Crystals that contain oxygen: mean nearest-neighbour distance, density, bulk modulus and shear modulus

Given: the mean nearest-neighbour distance, density, bulk modulus and shear modulus of 9 crystals that contain oxygen, as calculated with rigid-ion Morse in LAMMPS.

| crystal | structure | mean nearest-neighbour distance (Å) | density (g/cm³) | bulk modulus (GPa) | shear modulus (GPa) |
|---|---|---|---|---|---|
| SrCaO2 | R-3m | 2.45 | 4.361 | 95 | 52.0 |
| TiSiO4 | Pmma | 1.66 | 1.938 | 109 | 33.1 |
| CaZn5O6 | R3 | 1.98 | 5.161 | 129 | 33.6 |
| Mg2Zn3O5 | Imm2 | 1.97 | 4.555 | 139 | 34.6 |
| MgTi2CoO6 | R3 | 1.93 | 4.314 | 161 | 75.5 |
| MnSiO3 | R-3 | 1.77 | 4.420 | 163 | 56.6 |
| BaCaZr2O6 | P4/mmm | 2.24 | 5.259 | 182 | 97.5 |
| MgSiO3 | R-3 | 1.76 | 3.602 | 190 | 76.8 |
| LiAl5O8 | Pmna | 1.79 | 3.738 | 242 | 112.6 |

At 2.45 Å, the mean nearest-neighbour distance of SrCaO2 is the largest. At 1.66 Å, that of TiSiO4 is the smallest. As a tendency, the mean nearest-neighbour distance is larger where the density is higher. CaZn5O6 and SrCaO2 go against it. Although the density of CaZn5O6 (5.161 g/cm³) is higher than that of SrCaO2 (4.361 g/cm³), its mean nearest-neighbour distance (1.98 Å) is smaller than the 2.45 Å of SrCaO2.